The table below gives the calculated density and volume per atom of 16 crystals that contain arsenic, obtained with PET-OMAD-S in UPET 0.3.1. The mean atomic mass is not a calculated result but follows from the formula.

```
crystal,density (g/cm³),mean atomic mass (u),volume per atom (Å³)
BaPb2As2 (P-3m1),7.36,140.3,31.6
Sb2As2Te5Se (Cm),6.52,111.0,28.3
In2SbAs (R-3m),7.09,106.6,25.0
TiSnAs2Te2 (Imm2),6.95,95.3,22.8
AlGaIn4As6 (C222),5.28,83.8,26.3
CdGeAs2 (R3m),5.40,83.7,25.7
Cd2Sn2AsP3 (Fmm2),5.09,78.8,25.7
Al8Bi2Sb3As3 (Fmm2),4.66,76.5,27.3
AlGaIn3As3P2 (Cm),4.88,72.8,24.8
ZnSiSbAs (I2_12_12_1),4.99,72.5,24.1
Al4InSb2As3 (R3m),4.35,69.1,26.4
ZrCuSiAs (P4/nmm),6.80,64.4,15.7
Al3In5AsP7 (Cm),4.14,59.2,23.7
BeGeAs2 (I-42d),4.90,57.9,19.6
Al2AsP (Pm),3.07,40.0,21.6
Mg4AsNCl2 (I-4m2),3.04,32.1,17.6
```

BaPb2As2 has the largest volume per atom in the table (31.6 Å³), and ZrCuSiAs the smallest volume per atom (15.7 Å³). Crystals with a larger volume per atom tend to have a higher mean atomic mass as well. Compare Al4InSb2As3 and TiSnAs2Te2: 26.4 Å³ against 22.8 Å³ for the volume per atom, but 69.1 u against 95.3 u for the mean atomic mass, so the mean atomic mass of Al4InSb2As3 is lower despite its larger volume per atom.